## Crystals of space group R32 that contain nitrogen: calculated lattice parameter a, minimum direct gap and minimum optical phonon frequency

For this exercise we took 6 crystals of space group R32 that contain nitrogen and calculated their lattice parameter a, minimum direct gap and minimum optical phonon frequency with PBE, using VASP 6.6.1. The results are in the table.

```
crystal,a (Å),minimum direct gap (eV),min. optical phonon at Γ (cm⁻¹)
NaNO3,5.1218,3.349,45.25
Al5BN6,5.4037,3.544,-277.10
Al5InN6,5.8506,2.136,-239.93
ScAl5N6,5.8628,2.782,152.96
YAl5N6,5.9268,2.148,-217.40
Sc5InN6,6.4879,1.960,143.80
```

As a rule, a larger lattice parameter a went along with a smaller minimum direct gap in this table. The rule was a tendency, and it had exceptions. Not all crystals followed this. Compared with NaNO3, Al5BN6 had a larger lattice parameter a, 5.4037 Å against 5.1218 Å, and still a larger minimum direct gap, 3.544 eV against 3.349 eV. Looking down the lattice parameter a column, we found the largest value for Sc5InN6 (6.4879 Å) and the smallest for NaNO3 (5.1218 Å). Some frequencies in the table came out negative. By convention, these represented imaginary frequencies, which meant the structure could not remain stable as it was.